The band gap, electron affinity and ionisation energy of 11 films with (111) faces are given below. These values come from calculations with r2SCAN in VASP 6.6.1. The crystal structures were relaxed beforehand with PBEsol.

\begin{tabular}{lrrrrr}
\hline
crystal & crystal structure & film & band gap (eV) & electron affinity (eV) & ionisation energy (eV) \\
\hline
CaF2(111) & fluorite & 15.6 Å & 7.66 & 0.85 & 8.516 \\
CaBrCl(111) & – & 8 Å, Br at the surface & 5.51 & 2.25 & 7.768 \\
Si3F(111) & – & 9 Å, H-capped, F at the surface & 1.11 & 5.79 & 6.900 \\
Cs2SnI6(111) & Fm-3m & 6.7 Å & 0.88 & 5.05 & 5.938 \\
Cs2TeI6(111) & Fm-3m & 20.1 Å & 1.57 & 4.31 & 5.880 \\
Sr3H2F4(111) & – & 10 Å, H at the surface & 4.96 & 0.92 & 5.878 \\
Ag8SeO3(111) & – & 11 Å, Se at the surface & 0.88 & 4.37 & 5.246 \\
Ag2O(111) & – & 11 Å, O at the surface & 0.61 & 4.47 & 5.075 \\
Si3H(111) & – & 9 Å, H-capped, H at the surface & 1.34 & 3.63 & 4.971 \\
Si(111) & diamond & 15.7 Å, H-capped & 1.10 & 3.80 & 4.895 \\
C(111) & diamond & 6.2 Å, H-capped & 3.33 & 0.56 & 3.893 \\
\hline
\end{tabular}

The largest electron affinity in the table belongs to Si3F(111), at 5.79 eV. The smallest belongs to C(111), at 0.56 eV. Next we compare the band gap with the electron affinity. Crystals with a larger band gap mostly have a smaller electron affinity. An exception to the trend: Si3F(111) has a larger band gap than Ag8SeO3(111) (1.11 eV against 0.88 eV), but a larger electron affinity (5.79 eV against 4.37 eV).